This table gives the density of states near the Fermi level, change in volume per atom and distance to the site's neighbours of 7 point defects in crystals that contain gold. All values were calculated with r2SCAN using the unnamed code.

```
crystal	crystal structure	defect	DOS within 0.4 eV of the Fermi level (states/eV per atom)	change in volume (%)	mean distance to neighbours (Å)
AuSn	NiAs type	25% Y	0.41	2.0	2.9238
MgAlAu2	P6_3/mmc	Sn-doped, cell of 32 atoms	0.21	1.6	2.7681
CuAuSn2	P312	11.1% Ag	0.34	1.1	2.8672
Zr3HfIn6Au6	I-42m	16.7% Sn	0.53	0.2	3.0913
Au5Sn	R32	2.5% Ga	0.25	0.2	2.9647
LuInAu2	Heusler	Ag-doped, cell of 32 atoms	0.34	0.1	3.0058
NbAu2	P6/mmm	5.56% Pt	0.32	-0.5	2.8468
```

- In this set, the density of states near the Fermi level is highest for Zr3HfIn6Au6 with 16.7% Sn and lowest for Sn-doped MgAlAu2.
- In general, the distance to the site's neighbours is larger where the density of states near the Fermi level is higher, though not in every case.
- This does not hold for CuAuSn2 with 11.1% Ag and Au5Sn with 2.5% Ga. Although the density of states near the Fermi level of CuAuSn2 with 11.1% Ag is higher (0.34 states/eV per atom compared with 0.25 states/eV per atom), its distance to the site's neighbours of 2.8672 Å is smaller than the 2.9647 Å of Au5Sn with 2.5% Ga.